In a series of PySCF 2.15.1 calculations with LDA, the net spin moments per atom were determined for 9 crystals that contain cobalt, and the table summarizes the outcome. The geometries entering the calculations had been obtained earlier by relaxation with r2SCAN. The mean atomic mass listed for each crystal follows from its formula alone and does not come from the calculations.

```
crystal   structure  mean atomic mass (u)  net moment per atom (μB)
Fe2CoPb       F-43m                    94                      1.57
Fe2CoSn       F-43m                    72                      1.46
GaFe2Co       F-43m                    60                      1.42
FeCo2Ge     Heusler                    62                      1.40
Fe2CoGe       F-43m                    61                      1.31
Fe2CoSi       F-43m                    50                      1.23
FeCoRuGe      F-43m                    72                      1.17
CsCoCl3    P6_3/mmc                    60                      0.60
CoS2           Pa-3                    41                      0.32
```

A general tendency emerges from the data, in that a larger net spin moment per atom is usually found in crystals with a higher mean atomic mass. One pair that departs from this trend is FeCoRuGe and GaFe2Co. Although the mean atomic mass of FeCoRuGe is higher (72 u compared with 60 u), its net spin moment per atom of 1.17 μB is smaller than the 1.42 μB found for GaFe2Co. When one element is exchanged for the next one down its group, as in Fe2CoSi 1.23 μB, Fe2CoGe 1.31 μB, Fe2CoSn 1.46 μB, Fe2CoPb 1.57 μB, the net spin moment per atom increases at each step. Fe2CoGe and CsCoCl3 have nearly the same mean atomic mass, 61 u and 60 u, but clearly different values of net spin moment per atom, namely 1.31 μB and 0.60 μB. At the upper end of the net spin moment per atom values stands Fe2CoPb with 1.57 μB, and at the lower end stands CoS2 with 0.32 μB.